Computed ionisation energy, electron affinity and minimum direct gap of selected films that contain antimony

For 13 films that contain antimony, the ionisation energy, electron affinity and minimum direct gap were calculated with PBE, using GPAW 26.7.0, and are listed in the table. Structural relaxation was done beforehand, with LDA.

\begin{tabular}{lrrrrr}
\hline
crystal & crystal structure & film & ionisation energy (eV) & electron affinity (eV) & minimum direct gap (eV) \\
\hline
LiZnSb(11-20) & P6\_3mc & 4.3 Å & 4.16 & 3.2 & 0.972 \\
Al4SbAs3(10-10) & – & 14 Å, Sb at the surface & 4.25 & 3.6 & 0.893 \\
Ge2Sb2Se5(010) & Cm & 5.6 Å & 4.35 & 3.5 & 0.887 \\
AlGa2Sb3(11-20) & P3m1 & 8.6 Å & 4.63 & 4.0 & 1.097 \\
ZnCdSb3I(010) & Cc & 15.0 Å & 4.64 & 4.2 & 0.432 \\
ZnSnSb2(110) & I-42d & 4.4 Å & 4.73 & 4.2 & 0.855 \\
GaSb(11-20) & – & 8 Å, Sb at the surface & 4.77 & 3.8 & 1.324 \\
Al2Ga2In2SbAs5(11-20) & – & 8 Å, Sb at the surface & 4.81 & 3.8 & 1.450 \\
Ga2SbP(11-20) & – & 8 Å, Sb at the surface & 4.86 & 4.0 & 1.277 \\
Ga3SbP2(11-20) & P3m1 & 7.9 Å & 4.94 & 4.1 & 1.263 \\
GaBSbAs(11-20) & R3m & 3.8 Å & 4.97 & 3.8 & 1.338 \\
AlGaSbAs(11-20) & R3m & 4.1 Å & 5.16 & 3.7 & 1.585 \\
Si15Sb2N18(0001) & – & 7 Å, Sb at the surface & 5.22 & 3.6 & 1.593 \\
\hline
\end{tabular}

The ionisation energy ranges from 4.16 eV for LiZnSb(11-20) to 5.22 eV for Si15Sb2N18(0001). On the whole, the minimum direct gap and the ionisation energy rise together: a larger minimum direct gap mostly goes with a higher ionisation energy. One exception is LiZnSb(11-20). Its minimum direct gap of 0.972 eV is larger than the 0.432 eV of ZnCdSb3I(010), but its ionisation energy, 4.16 eV, is lower than that of ZnCdSb3I(010), 4.64 eV.